**Crystals that contain gallium compared by elastic constant C13, Young's modulus, elastic constant C12 and elastic constant C11**

The table lists the elastic constant C13, Young's modulus, elastic constant C12 and elastic constant C11 of 9 crystals that contain gallium. All values were calculated with MACE-MPA-0+D3(BJ) in MACE.

| crystal | C13 (GPa) | Young's modulus (GPa) | C12 (GPa) | C11 (GPa) |
|---|---|---|---|---|
| ScGaIn2O6 (R3) | 109.73 | 184.0 | 141.7 | 285 |
| LaSc2GaO6 (R3) | 95.10 | 175.0 | 139.1 | 280 |
| Ga2InBiO6 (R3) | 82.80 | 167.4 | 138.8 | 272 |
| YGaPbO4 (I4mm) | 114.41 | 165.1 | 92.2 | 232 |
| Al2GaIn3N6 (P3m1) | 84.86 | 156.3 | 99.6 | 229 |
| Ga3BP4 (R3m) | 56.48 | 111.0 | 69.1 | 152 |
| GaIn4As5 (R3m) | 35.97 | 56.5 | 42.7 | 93 |
| Ga3In5Se8 (P3m1) | 11.23 | 41.8 | 27.4 | 74 |
| Ga3In5Te8 (P3m1) | 8.15 | 33.2 | 21.1 | 55 |

A trend links the two properties. When the Young's modulus is higher, the elastic constant C13 is usually higher as well. An exception is LaSc2GaO6. Its Young's modulus of 175.0 GPa is higher than the 165.1 GPa of YGaPbO4. Its elastic constant C13 of 95.10 GPa is lower than the 114.41 GPa of YGaPbO4. The elastic constant C13 ranges from 8.15 GPa for Ga3In5Te8 to 114.41 GPa for YGaPbO4.